This table gives density and volume per atom for 17 crystals of space group I4/m. None of these values are measured. They come from MACE-MPA-0 calculations carried out in MACE 0.3.16. The mean atomic mass is included for reference. It is fixed by the formula, not computed.

| crystal | density (g/cm³) | volume per atom (Å³) | mean atomic mass (u) |
|---|---|---|---|
| LuAu4 | 16.88 | 18.948 | 192.57 |
| CrAu4 | 15.87 | 17.573 | 167.98 |
| ZrHfPb2O6 | 8.99 | 14.404 | 78.01 |
| CrNi4 | 8.59 | 11.083 | 57.35 |
| MgMoPb2O6 | 8.01 | 13.075 | 63.06 |
| La2SnPbO6 | 7.35 | 15.798 | 69.97 |
| Ce2AlRuO6 | 7.24 | 11.564 | 50.43 |
| Ti5Te4 | 6.36 | 21.752 | 83.30 |
| Sr2MgWO6 | 6.15 | 12.948 | 47.94 |
| Ca2TiPtO6 | 5.89 | 11.807 | 41.91 |
| ZrTi4N5 | 5.75 | 10.185 | 35.27 |
| Sr2ZrHfS2O4 | 5.57 | 17.080 | 57.31 |
| Sr2ZnMoO6 | 5.55 | 12.946 | 43.26 |
| Sr2YSbO6 | 5.51 | 14.530 | 48.19 |
| La2SnPbS6 | 5.13 | 25.781 | 79.61 |
| Sr2CaRuO6 | 4.86 | 14.101 | 41.24 |
| Ca2TiRuO6 | 4.61 | 11.700 | 32.51 |

The density ranges from 4.61 g/cm³ for Ca2TiRuO6 to 16.88 g/cm³ for LuAu4. Crystals with a higher density mostly have a higher mean atomic mass as well, though this is a tendency and not a strict rule. Ce2AlRuO6 and La2SnPbS6 go against this trend. Ce2AlRuO6 has the higher density of the two (7.24 g/cm³ against 5.13 g/cm³), yet its mean atomic mass (50.43 u) is lower than that of La2SnPbS6 (79.61 u). It may seem surprising that La2SnPbS6 is less dense than Ce2AlRuO6 although its atoms are heavier. The explanation is that they take up more room, 25.781 Å³ per atom against 11.564 Å³, and density is the mean atomic mass divided by the volume per atom. Another exception is found for CrNi4 and Ti5Te4. With 8.59 g/cm³, CrNi4 has a higher density than Ti5Te4 with 6.36 g/cm³, while the mean atomic mass of CrNi4 (57.35 u) is lower than that of Ti5Te4 (83.30 u). Ti5Te4 has the heavier atoms, yet it is the less dense of the two. This is because its volume per atom is larger, 21.752 Å³ compared with 11.083 Å³ for CrNi4, which more than offsets the higher mass. If we separate out the 11 crystals that contain oxygen, their mean density comes to 6.34 g/cm³, against 9.76 g/cm³ for the rest.